For 14 crystals of three elements, the table lists minimum direct gap and formation energy as calculated at the PBEsol level in GPAW.

| crystal | structure | minimum direct gap (eV) | formation energy (eV/atom) |
|---|---|---|---|
| SiCO4 | F-43m | 5.84 | -1.6918 |
| K3TaO8 | I-42m | 3.39 | -1.4858 |
| CsPbBr3 | Pnma | 2.83 | -1.4356 |
| CsKSe | half-Heusler | 2.33 | -1.0588 |
| MgSnO3 | Pnma | 2.25 | -2.1119 |
| ZrGeO4 | Pmn2_1 | 1.94 | -2.5594 |
| MgSiP2 | Pna2_1 | 1.80 | -0.4160 |
| Zn5PbTe6 | P3m1 | 1.12 | -0.3285 |
| CaGa2As2 | P2_1/c | 1.12 | -0.5569 |
| HgPdO2 | P2_1/c | 1.05 | -0.4218 |
| AlGeP | P3m1 | 1.01 | -0.3264 |
| InBN2 | R3m | 0.84 | 0.0497 |
| Cd2SeS | I-42d | 0.72 | -0.6006 |
| Si3Ge2Sn | Imm2 | 0.23 | 0.0854 |

I find the largest value of formation energy for Si3Ge2Sn, 0.0854 eV/atom, and the smallest for ZrGeO4, -2.5594 eV/atom. I see a general tendency for the minimum direct gap to decrease as the formation energy increases. The tendency does not hold for Zn5PbTe6 and Cd2SeS. Although Zn5PbTe6 has the higher formation energy, -0.3285 eV/atom compared with -0.6006 eV/atom, its minimum direct gap of 1.12 eV is larger than the 0.72 eV of Cd2SeS. Mean formation energy: -1.6541 eV/atom for the 5 crystals that contain oxygen, -0.5097 eV/atom for the rest.